**Calculated band gaps of crystals of two elements**

For this exercise we take 13 crystals of two elements and tabulate their band gaps, values that were calculated with G0W0@r2SCAN using VASP. The crystal structures used here had been relaxed beforehand with another method, r2SCAN+D3(BJ). Only the mean atomic mass does not stem from the calculations, since the formula already determines it.

| crystal | structure | band gap (eV) | mean atomic mass (u) |
|---|---|---|---|
| SiF4 | C2/c | 13.2 | 21 |
| GeF4 | C2/c | 10.7 | 30 |
| SnF4 | C2/c | 6.7 | 39 |
| RuO4 | C2/c | 4.8 | 33 |
| PbF4 | C2/c | 3.2 | 57 |
| AuCl3 | P2_1/c | 3.1 | 76 |
| H11C19 | P2_1/c | 2.6 | 8 |
| GaSe | P6_3mc | 2.1 | 74 |
| ZrS2 | R-3m | 1.9 | 52 |
| WS2 | R3m | 1.5 | 83 |
| InSe | P6_3mc | 1.3 | 97 |
| InSe | R3m | 1.3 | 97 |
| InTe | R3m | 1.1 | 121 |

As a rule, though not without exceptions, a larger band gap goes together with a lower mean atomic mass in this table. A case that runs against it is SnF4, whose band gap of 6.7 eV exceeds the 2.6 eV of H11C19, while its mean atomic mass of 39 u is higher than the value for H11C19, 8 u.